This table gathers calculated densities of states near the Fermi level for 14 crystals that contain hafnium. The calculations were done in VASP with LAK. The geometries were not relaxed in this step, but earlier with PBE. We list the mean atomic mass for reference. It is worked out from the formula, not from the calculations.

```json
[
  {"crystal": "HfTa (Cmmm)", "DOS within 0.2 eV of the Fermi level (states/eV per atom)": 1.55, "mean atomic mass (u)": 180},
  {"crystal": "Hf6Sn2B (P-62m)", "DOS within 0.2 eV of the Fermi level (states/eV per atom)": 0.41, "mean atomic mass (u)": 147},
  {"crystal": "NaLaHf2Te6 (Amm2)", "DOS within 0.2 eV of the Fermi level (states/eV per atom)": 0.07, "mean atomic mass (u)": 128},
  {"crystal": "HfWN2 (P-6m2)", "DOS within 0.2 eV of the Fermi level (states/eV per atom)": 0.39, "mean atomic mass (u)": 98},
  {"crystal": "Hf5C2N3 (R-3m)", "DOS within 0.2 eV of the Fermi level (states/eV per atom)": 0.21, "mean atomic mass (u)": 96},
  {"crystal": "HfTiGe2 (Pmma)", "DOS within 0.2 eV of the Fermi level (states/eV per atom)": 0.43, "mean atomic mass (u)": 93},
  {"crystal": "ZrHf3N4 (Cmmm)", "DOS within 0.2 eV of the Fermi level (states/eV per atom)": 0.31, "mean atomic mass (u)": 85},
  {"crystal": "ZrHfSi2 (Pmc2_1)", "DOS within 0.2 eV of the Fermi level (states/eV per atom)": 0.21, "mean atomic mass (u)": 81},
  {"crystal": "HfTiSi2Ge2 (F222)", "DOS within 0.2 eV of the Fermi level (states/eV per atom)": 0.32, "mean atomic mass (u)": 71},
  {"crystal": "HfWO4 (Cmmm)", "DOS within 0.2 eV of the Fermi level (states/eV per atom)": 0.73, "mean atomic mass (u)": 71},
  {"crystal": "HfTiSi2 (Cmmm)", "DOS within 0.2 eV of the Fermi level (states/eV per atom)": 0.47, "mean atomic mass (u)": 71},
  {"crystal": "HfCrN2 (P4/mmm)", "DOS within 0.2 eV of the Fermi level (states/eV per atom)": 0.31, "mean atomic mass (u)": 65},
  {"crystal": "HfRuSn2O6 (C2/m)", "DOS within 0.2 eV of the Fermi level (states/eV per atom)": 0.17, "mean atomic mass (u)": 61},
  {"crystal": "HfTi2MoC4 (P2/m)", "DOS within 0.2 eV of the Fermi level (states/eV per atom)": 0.36, "mean atomic mass (u)": 52}
]
```

We see no clear link between the density of states near the Fermi level and the mean atomic mass among these crystals. The density of states near the Fermi level spans from 0.07 states/eV per atom for NaLaHf2Te6 to 1.55 states/eV per atom for HfTa.